## Worked example: lattice parameter c, lattice parameter b and mean nearest-neighbour distance of crystals of space group Aem2 that contain selenium

For 13 crystals of space group Aem2 that contain selenium, the lattice parameter c, lattice parameter b and mean nearest-neighbour distance are given in the following table. The values were obtained from calculations with r2SCAN in VASP 6.6.1.

```
crystal         c (Å)   b (Å)  mean nearest-neighbour distance (Å)
CdAg2SnTe2Se2  12.361  9.0316                               2.6593
Ag2HgGeTe3Se   12.486  8.9268                               2.6104
CdAg2SnSe4     12.170  8.6918                               2.5696
CdAg2SnSe2S2   11.888  8.4623                               2.4957
MgAg2GeSe4     11.877  8.4286                               2.4668
CdCu2SnSe4     11.564  8.3036                               2.4437
ZnCd2HgSe2S2   11.842  8.2699                               2.4878
ZrZnCu2Se4     11.446  8.1557                               2.4153
ZnIn2Se4       11.618  8.1378                               2.5262
Ga2CuAgSe4     11.515  8.0381                               2.4147
BeCu2SnSe4     11.052  7.9459                               2.3173
GaCuSiSe4      10.370  7.9393                               2.3137
MgSnSeC        11.576  7.5688                               2.2555
```

When the crystals are compared in pairs, the one with the larger mean nearest-neighbour distance usually also has the larger lattice parameter b. The trend does not hold everywhere. Compared with MgAg2GeSe4, ZnIn2Se4 has a larger mean nearest-neighbour distance (2.5262 Å against 2.4668 Å), but its lattice parameter b is smaller (8.1378 Å against 8.4286 Å). The lattice parameter b ranges from 7.5688 Å for MgSnSeC to 9.0316 Å for CdAg2SnTe2Se2.